**Lattice parameter a, Young's modulus and Debye temperature of crystals of space group Imm2**

For 10 crystals of space group Imm2, we calculated the lattice parameter a, Young's modulus and Debye temperature with LDA, using VASP. The results are collected in the table below.

\begin{tabular}{lrrr}
\hline
crystal & a (Å) & Young's modulus (GPa) & elastic Debye temperature (K) \\
\hline
TaNbN2 & 2.87 & 647.3 & 712.37 \\
YScInN3 & 3.29 & 279.5 & 591.30 \\
B3SbAsP & 3.40 & 279.5 & 655.65 \\
TaNbAs2 & 3.41 & 256.8 & 401.83 \\
Al4GaAs5 & 3.99 & 105.5 & 374.79 \\
MgZn2Se3 & 4.01 & 62.9 & 262.35 \\
Ga3SbAsP & 4.03 & 106.6 & 330.94 \\
Al3SbAsP & 4.06 & 96.0 & 372.56 \\
Si4GeSn5 & 4.23 & 96.8 & 312.99 \\
ZnHg2Te3 & 4.45 & 47.7 & 163.31 \\
\hline
\end{tabular}

At the top of the range in Young's modulus sits TaNbN2 with 647.3 GPa, and at the bottom ZnHg2Te3 with 47.7 GPa. The Debye temperature and the Young's modulus broadly follow each other in this table: where one is higher, the other is mostly higher. Against the tendency, the Young's modulus of Al4GaAs5 is lower than that of Ga3SbAsP (105.5 GPa against 106.6 GPa), even though Al4GaAs5 has the higher Debye temperature (374.79 K against 330.94 K). Down one group (B3SbAsP 279.5 GPa, Al3SbAsP 96.0 GPa, Ga3SbAsP 106.6 GPa), the Young's modulus changes direction at least once.